**Calculated maximum atomic spin moment and work function of films that contain rhodium**

This table lists the maximum atomic spin moment and work function of 8 films that contain rhodium. All values were calculated with PBE in Quantum ESPRESSO.

| crystal | crystal structure | film | max. spin moment of an atom (μB) | work function (eV) |
|---|---|---|---|---|
| Ni2Rh3(100) | C2/m | 7.5 Å | 0.79 | 4.80 |
| Co2Rh3Re5(110) | – | 10 Å, Co at the surface | 1.06 | 4.66 |
| CoRh2(11-20) | – | 8 Å, Co at the surface | 2.18 | 4.46 |
| Fe2RhRu(110) | – | 8 Å, Rh at the surface | 3.15 | 4.83 |
| Zr2Fe3Rh5(110) | – | 11 Å, Zr at the surface | 3.18 | 3.92 |
| Mg2Fe3Rh5(110) | – | 11 Å, Mg at the surface | 3.24 | 4.16 |
| In2Fe3Rh5(110) | – | 11 Å, In at the surface | 3.26 | 4.26 |
| AlFeRh2(110) | – | 8 Å, Fe at the surface | 3.26 | 4.83 |

In this table, knowing the work function of a crystal tells you little about its maximum atomic spin moment. The two are not clearly linked. Ni2Rh3(100) and Fe2RhRu(110) have nearly equal work function, 4.80 eV and 4.83 eV. Yet for Ni2Rh3(100) the maximum atomic spin moment is 0.79 μB, and for Fe2RhRu(110) it is 3.15 μB.